## Net spin moments per atom for a set of crystals that contain iron

We report the net spin moments per atom of 13 crystals that contain iron. The values were obtained from r2SCAN+rVV10 calculations in VASP. Before these calculations, the structures were relaxed with PBEsol, which is a different method. The mean atomic mass follows from the formula alone and does not come from the calculations.

| crystal | structure | mean atomic mass (u) | net moment per atom (μB) |
|---|---|---|---|
| FeHO2 | C2/c | 22.21 | 0.000 |
| FeNi3 | Cu3Au type | 57.98 | 1.298 |
| FeCoB2 | Pmn2_1 | 34.10 | 0.300 |
| Al4FeHgO8 | F-43m | 35.17 | 0.286 |
| FeMo2 | CdI2 type | 82.58 | 0.902 |
| Li2FeO2 | P-3m1 | 20.34 | 0.800 |
| MnFe4 | Fmmm | 55.66 | 2.026 |
| FeNi2Au | R-3m | 92.55 | 1.089 |
| FePd3 | Cu3Au type | 93.78 | 1.119 |
| Fe4Co | Fmmm | 56.46 | 2.432 |
| BaTiFe2O6 | R3 | 39.29 | 0.000 |
| Li2FeP2S6 | P312 | 29.46 | 0.364 |
| LaScFeBiO6 | R3 | 54.47 | 0.500 |

Averaged over the 5 crystals that contain oxygen, the net spin moment per atom is 0.317 μB, against 1.191 μB for the rest. On the whole, the mean atomic mass and the net spin moment per atom rise together, with a higher mean atomic mass mostly matching a larger net spin moment per atom. BaTiFe2O6 and Li2FeO2 run against this tendency. BaTiFe2O6 has the higher mean atomic mass of the two (39.29 u against 20.34 u), yet its net spin moment per atom is smaller (0.000 μB against 0.800 μB).